**Calculated mean nearest-neighbour distance, density and density of states near the Fermi level of crystals that contain niobium**

Listed below are 7 crystals that contain niobium together with their mean nearest-neighbour distance, density and density of states near the Fermi level. These values were obtained from WC calculations in GPAW.

```
crystal           mean nearest-neighbour distance (Å)  density (g/cm³)  DOS within 0.2 eV of the Fermi level (states/eV per atom)
Li2NbF6 (P-31m)                                  1.99            3.715                                                      1.528
NbN (NiAs type)                                  2.19            8.521                                                      0.199
NbMoC2 (P4/mmm)                                  2.20            8.338                                                      0.458
TaNbC2 (P-6m2)                                   2.26           10.890                                                      0.828
NbCo2Ru (P4/mmm)                                 2.61           10.286                                                      1.032
NbMo (R-3m)                                      2.72            9.313                                                      0.902
NbW (R-3m)                                       2.75           13.498                                                      0.892
```

As a rule, though not without exceptions, the crystals with the higher density are also those with the larger mean nearest-neighbour distance. One exception is TaNbC2, compared with NbMo. Although the density of TaNbC2 is higher (10.890 g/cm³ against 9.313 g/cm³), its mean nearest-neighbour distance (2.26 Å) is smaller than that of NbMo (2.72 Å). The mean nearest-neighbour distance ranges from 1.99 Å for Li2NbF6 to 2.75 Å for NbW.